Computed volume per atom and elastic constant C44 of selected crystals of three elements

This table collects calculated volume per atom and elastic constant C44 for 10 crystals of three elements, obtained with PET-OMat-S in UPET 0.3.1.

| crystal | structure | volume per atom (Å³) | C44 (GPa) |
|---|---|---|---|
| Si7SnC8 | P3m1 | 11.175 | 118 |
| Ni3RuSi4 | R3 | 11.800 | 79 |
| BeCd3O4 | I-42m | 13.712 | 47 |
| InNiCu2 | P4/mmm | 13.751 | 63 |
| GaCoW2 | Heusler | 14.311 | 82 |
| CrNiSb | P-62m | 16.290 | 28 |
| RbAlO2 | Fd-3m | 16.689 | 73 |
| TaSbS2 | P-6m2 | 21.142 | 10 |
| ZnPbS2 | R-3m | 21.423 | 23 |
| Ge2SnPb | P3m1 | 31.724 | 20 |

The volume per atom and the elastic constant C44 tend to move in opposite directions: a larger volume per atom usually goes with a lower elastic constant C44. An exception is GaCoW2, whose volume per atom of 14.311 Å³ is larger than that of BeCd3O4 (13.712 Å³), while its elastic constant C44, 82 GPa, is higher than that of BeCd3O4, 47 GPa. The largest volume per atom belongs to Ge2SnPb, at 31.724 Å³, while Si7SnC8 has the smallest, at 11.175 Å³.